# Calculated band gap, density, Poisson's ratio and bulk modulus for crystals of space group P6_3/mmc

Each row of the table is one of 12 crystals of space group P6_3/mmc, and the columns give the band gap, density, Poisson's ratio and bulk modulus. All values come from calculations with LDA, run in CP2K. Measured band gaps are usually larger than those calculated with LDA.

```
crystal	band gap (eV)	density (g/cm³)	Poisson's ratio	bulk modulus (GPa)
YAgO2	2.6	6.051	0.39	128.17
YCuO2	2.8	5.220	0.38	139.13
Ag	0.0	10.970	0.37	133.52
AlInS3	1.0	3.956	0.33	89.27
ScN	0.2	3.814	0.32	182.25
InSe	0.3	5.656	0.28	28.97
InS	0.7	4.844	0.28	34.97
CsHgSb	0.0	6.657	0.28	27.37
InTe	0.2	5.833	0.27	24.41
Sn	0.0	5.986	0.25	46.03
GaTe	0.0	5.583	0.24	27.57
KHgSb	0.0	6.242	0.24	26.57
```

ScN has the highest bulk modulus in this set, 182.25 GPa, while InTe has the lowest, 24.41 GPa. As a general tendency, the bulk modulus is higher where the Poisson's ratio is higher. Not every pair follows the trend. YAgO2, whose Poisson's ratio is higher than that of ScN (0.39 versus 0.32), has a bulk modulus of 128.17 GPa, which is lower than the 182.25 GPa found for ScN. The same kind of exception appears for CsHgSb and Sn. Although CsHgSb has the higher Poisson's ratio, with 0.28 against 0.25, the bulk modulus of CsHgSb is lower, at 27.37 GPa compared with 46.03 GPa for Sn. The bulk modulus decreases step by step along InS 34.97 GPa, InSe 28.97 GPa, InTe 24.41 GPa, where one element is exchanged for the one below it in the same group.